The table below lists 11 crystals of four elements. For each crystal it gives the electronic permittivity and mean nearest-neighbour distance. All values were calculated with r2SCAN in the unnamed plane-wave code.

```
crystal      structure  electronic relative permittivity  mean nearest-neighbour distance (Å)
YIn2Cu3O6         C2/m                               4.9                                1.920
NaZr2BiO6           R3                               4.8                                2.116
Mg2TiGeO6         C2/m                               4.4                                1.942
Ca2AlAgS4        I-42m                               4.3                                2.421
Al3GaIn2N6        P31m                               5.3                                1.936
Mg2Cd2TeS3          Cm                               5.0                                2.521
Zr2HfTiO8         Amm2                               5.5                                2.000
Mg2SiSnN4           Pc                               4.7                                1.902
Cs4HfGeCl12       R-3m                               2.8                                2.672
BeAl2SiP4        I-42m                               8.0                                2.259
Be2GaCuS4        I-42m                               6.0                                2.170
```

Let us start with the electronic permittivity. BeAl2SiP4 has the highest electronic permittivity in the table, at 8.0. Cs4HfGeCl12 has the lowest, at 2.8. The electronic permittivity and the mean nearest-neighbour distance do not follow each other in any clear way. Knowing one does not tell you the other in this table. Let us compare averages. The 3 crystals that contain aluminium have a mean electronic permittivity of 5.9. The rest have a mean electronic permittivity of 4.8.